The values of work function, surface energy and density of states near the Fermi level in the table come from PBEsol calculations in GPAW 26.7.0 on 19 films that contain iridium.

```json
[
  {"crystal": "IrRu3(100)", "crystal structure": "Imm2", "film": "4.0 Å", "work function (eV)": 4.7, "surface energy (J/m²)": 3.6, "DOS within 0.2 eV of the Fermi level (states/eV per atom)": 1.6},
  {"crystal": "PtIrSiGe(100)", "crystal structure": "Pmn2_1", "film": "3.6 Å", "work function (eV)": 4.7, "surface energy (J/m²)": 1.4, "DOS within 0.2 eV of the Fermi level (states/eV per atom)": 0.5},
  {"crystal": "PtIr3(010)", "crystal structure": "Pmmn", "film": "3.8 Å", "work function (eV)": 5.9, "surface energy (J/m²)": 3.0, "DOS within 0.2 eV of the Fermi level (states/eV per atom)": 1.7},
  {"crystal": "IrSn(10-10)", "crystal structure": "NiAs type", "film": "6.9 Å", "work function (eV)": 4.5, "surface energy (J/m²)": 1.3, "DOS within 0.2 eV of the Fermi level (states/eV per atom)": 0.5},
  {"crystal": "PtIr(11-20)", "crystal structure": "R-3m", "film": "9.6 Å", "work function (eV)": 5.2, "surface energy (J/m²)": 2.7, "DOS within 0.2 eV of the Fermi level (states/eV per atom)": 1.6},
  {"crystal": "CoIr2(100)", "crystal structure": "Immm", "film": "6.7 Å", "work function (eV)": 4.7, "surface energy (J/m²)": 3.2, "DOS within 0.2 eV of the Fermi level (states/eV per atom)": 1.3},
  {"crystal": "HfCoIrSi2(110)", "crystal structure": "Cmme", "film": "9.5 Å", "work function (eV)": 4.8, "surface energy (J/m²)": 2.3, "DOS within 0.2 eV of the Fermi level (states/eV per atom)": 0.6},
  {"crystal": "IrO2(001)", "crystal structure": "I4_1/amd", "film": "7.2 Å", "work function (eV)": 5.0, "surface energy (J/m²)": 1.5, "DOS within 0.2 eV of the Fermi level (states/eV per atom)": 0.8},
  {"crystal": "IrWO5(010)", "crystal structure": "Amm2", "film": "3.9 Å", "work function (eV)": 5.7, "surface energy (J/m²)": 0.6, "DOS within 0.2 eV of the Fermi level (states/eV per atom)": 0.3},
  {"crystal": "Al2CoIr(110)", "crystal structure": "P4/mmm", "film": "6.2 Å", "work function (eV)": 5.0, "surface energy (J/m²)": 2.3, "DOS within 0.2 eV of the Fermi level (states/eV per atom)": 0.7},
  {"crystal": "IrRe3(100)", "crystal structure": "I4/mmm", "film": "7.7 Å", "work function (eV)": 5.0, "surface energy (J/m²)": 4.0, "DOS within 0.2 eV of the Fermi level (states/eV per atom)": 1.0},
  {"crystal": "Ir3Mo(111)", "crystal structure": "Cu3Au type", "film": "6.7 Å", "work function (eV)": 5.4, "surface energy (J/m²)": 2.7, "DOS within 0.2 eV of the Fermi level (states/eV per atom)": 0.7},
  {"crystal": "AlIr2Si2(10-10)", "crystal structure": "P-3m1", "film": "3.6 Å", "work function (eV)": 5.0, "surface energy (J/m²)": 2.2, "DOS within 0.2 eV of the Fermi level (states/eV per atom)": 0.7},
  {"crystal": "TiIrSi(010)", "crystal structure": "Pnma", "film": "5.8 Å", "work function (eV)": 4.6, "surface energy (J/m²)": 2.7, "DOS within 0.2 eV of the Fermi level (states/eV per atom)": 0.8},
  {"crystal": "Pd2Ir(010)", "crystal structure": "Cmmm", "film": "17.4 Å", "work function (eV)": 5.5, "surface energy (J/m²)": 2.8, "DOS within 0.2 eV of the Fermi level (states/eV per atom)": 1.6},
  {"crystal": "PtIrSi2(010)", "crystal structure": "P2_1/m", "film": "5.3 Å", "work function (eV)": 4.9, "surface energy (J/m²)": 2.1, "DOS within 0.2 eV of the Fermi level (states/eV per atom)": 0.4},
  {"crystal": "NiIrRuSi6(100)", "crystal structure": "Imm2", "film": "7.8 Å", "work function (eV)": 4.9, "surface energy (J/m²)": 1.5, "DOS within 0.2 eV of the Fermi level (states/eV per atom)": 0.4},
  {"crystal": "Pd3Ir2(001)", "crystal structure": "Immm", "film": "20.3 Å", "work function (eV)": 5.0, "surface energy (J/m²)": 2.1, "DOS within 0.2 eV of the Fermi level (states/eV per atom)": 1.5},
  {"crystal": "IrWO4(001)", "crystal structure": "P2_1/c", "film": "7.8 Å", "work function (eV)": 4.9, "surface energy (J/m²)": 1.4, "DOS within 0.2 eV of the Fermi level (states/eV per atom)": 0.5}
]
```

- Where the density of states near the Fermi level is higher, the surface energy is usually higher too.
- One exception involves Pd3Ir2(001) and Ir3Mo(111). The density of states near the Fermi level of Pd3Ir2(001) is higher (1.5 states/eV per atom against 0.7 states/eV per atom), but its surface energy is lower (2.1 J/m² against 2.7 J/m²).
- IrO2(001) and HfCoIrSi2(110) likewise break the pattern. IrO2(001) shows the higher density of states near the Fermi level, 0.8 states/eV per atom compared with 0.6 states/eV per atom, but its surface energy is lower, at 1.5 J/m² compared with 2.3 J/m² for HfCoIrSi2(110).